The table below lists the maximum zone-centre phonon frequency without LO shift, Young's modulus and density of 14 crystals that contain ruthenium, which I calculated with PET-OMat-S in UPET. I derived the mean atomic mass from the chemical formula, not from the calculations. Calculations of this kind cannot tell whether every crystal listed here can be synthesised, and some are known only as computed structures.

```
crystal,"max. phonon at Γ, no LO shift (cm⁻¹)",Young's modulus (GPa),mean atomic mass (u),density (g/cm³)
CoRu7 (Pmmm),219.38,402,96,11.822
Co3Ir4Ru (P2),226.78,375,131,16.479
NiIrRu2 (Pmm2),243.94,336,113,14.090
TiTa3Ru4 (Cmmm),256.95,211,124,13.226
NiPtRu2 (P3m1),270.22,259,114,13.871
MnCoRu2 (P3m1),281.36,367,79,10.689
Al2CoRu (Heusler),339.57,270,53,7.024
CoRu3Si8 (Pm-3m),346.52,120,49,5.521
Ir3RuSi8 (Cmmm),365.99,129,75,8.002
Al6NiRu (P-6m2),397.26,122,40,4.433
CoNi2RuSi8 (P4/mmm),408.61,132,42,5.089
Mn2PtRuP2 (Pmn2_1),440.83,140,78,9.534
NiPt2RuSi4 (Pm),445.17,196,83,9.678
Lu2Ru3Si5 (Ibam),456.74,208,79,8.230
```

Crystals with a higher density tend to have a higher Young's modulus as well, although the trend is not without exceptions. For NiPt2RuSi4 and Al2CoRu, the trend is reversed: NiPt2RuSi4 has the higher density of the two (9.678 g/cm³ and 7.024 g/cm³), but the Young's modulus of NiPt2RuSi4 (196 GPa) is lower than that of Al2CoRu (270 GPa).

The comparison of NiIrRu2 with CoRu7 gives another exception. The density of NiIrRu2, 14.090 g/cm³, is higher than the 11.822 g/cm³ of CoRu7, whereas the Young's modulus of NiIrRu2, 336 GPa, is lower than the 402 GPa of CoRu7. The lowest Young's modulus in this set is that of CoRu3Si8 (120 GPa), and the highest is that of CoRu7 (402 GPa). Of the crystals in the table, 5 contain silicon. Their mean Young's modulus is 157 GPa, while that of the others is 276 GPa.